Point defects in crystals that contain zinc: distance to the site's neighbours and change in volume per atom

The table lists the distance to the site's neighbours and change in volume per atom of 9 point defects in crystals that contain zinc, all calculated with PBE in VASP 6.6.1.

```
crystal   crystal structure                      defect  mean distance to neighbours (Å)  change in volume (%)
Ta4Zn5               I4/mmm                    6.67% Ag                             2.93                   0.8
ZnS                  P6_3mc  Al-doped, cell of 32 atoms                             2.32                   1.4
HgZnTe2                P3m1                     5.56% P                             2.41                  -2.6
Zn6SeS5                P3m1  Cl-doped, cell of 48 atoms                             2.58                   1.7
Zn5SeS4                 I-4  Al-doped, cell of 30 atoms                             2.31                   1.7
ZnBeO2                 P3m1                    16.7% In                             2.20                   3.3
ZnGaTlO4                R3m   F-doped, cell of 28 atoms                             2.04                   1.9
Zn7Ag3                 P3m1                    4.76% Sn                             2.93                   3.1
MgZn5O6                  Cm                     16.7% N                             1.98                  -0.4
```

As far as this table goes, the change in volume per atom does not follow the distance to the site's neighbours in any clear way.